I computed net spin moment per atom and density of states near the Fermi level for 7 crystals of two elements with LDA, using Quantum ESPRESSO. The results are in the table.

```
crystal             net moment per atom (μB)  DOS within 0.2 eV of the Fermi level (states/eV per atom)
AuIr (CsCl type)                         0.0                                                        1.5
FeCo3 (Cu3Au type)                       1.7                                                        1.3
MnGa (P4/mmm)                            1.1                                                        0.5
MnAs (Pnma)                              0.8                                                        0.5
CrSb (NiAs type)                         1.2                                                        0.7
VSe2 (CdI2 type)                         0.0                                                        0.8
MnFe (CsCl type)                         1.5                                                        1.2
```

The density of states near the Fermi level does not track the net spin moment per atom here, as far as I can see. Crystals that contain manganese (3 of them) show a mean density of states near the Fermi level of 0.7 states/eV per atom. The others show 1.1 states/eV per atom.